Calculations with PBEsol in GPAW 26.7.0 gave the density of states near the Fermi level, degree of spin polarisation near the Fermi level and maximum atomic spin moment of 18 crystals of space group Pm shown in the table.

| crystal | DOS within 0.2 eV of the Fermi level (states/eV per atom) | degree of spin polarisation (%) | max. spin moment of an atom (μB) |
|---|---|---|---|
| CoPd | 1.01 | 70 | 1.927 |
| MnAl5Co2PtIr | 0.43 | 41 | 1.036 |
| Fe3CoB4 | 0.71 | 74 | 1.194 |
| Al2Ni2Cu3Pt3 | 0.75 | 32 | 0.413 |
| Co2Pd3Pt2Si | 0.94 | 57 | 1.829 |
| MnAl5Co2NiPt | 0.50 | 9 | 1.143 |
| CoAg4PdSn2 | 0.58 | 32 | 1.087 |
| Fe3CoNiPt | 0.83 | 43 | 2.672 |
| Al2Ni2Cu3Ag3 | 0.55 | 15 | 0.212 |
| Co3IrSi3Ge | 0.45 | 22 | 0.324 |
| Fe2PtRhB4 | 0.56 | 51 | 0.796 |
| Fe3Co5 | 0.76 | 48 | 2.609 |
| VMnS2O2 | 0.56 | 0 | 2.636 |
| CoNiPdPt | 1.24 | 64 | 1.910 |
| Fe2NiPdB4 | 0.34 | 23 | 0.459 |
| HfVN2F2 | 0.43 | 100 | 1.000 |
| Fe3Pt5 | 0.90 | 27 | 2.932 |
| MnFe3B4 | 0.61 | 69 | 1.589 |

The largest value of maximum atomic spin moment belongs to Fe3Pt5 (2.932 μB), the smallest to Al2Ni2Cu3Ag3 (0.212 μB). Crystals with a higher density of states near the Fermi level tend to have a larger maximum atomic spin moment. Al2Ni2Cu3Pt3 and MnAl5Co2NiPt do not follow this tendency. The density of states near the Fermi level of Al2Ni2Cu3Pt3 is higher (0.75 states/eV per atom vs. 0.50 states/eV per atom), yet its maximum atomic spin moment is smaller than that of MnAl5Co2NiPt (0.413 μB vs. 1.143 μB).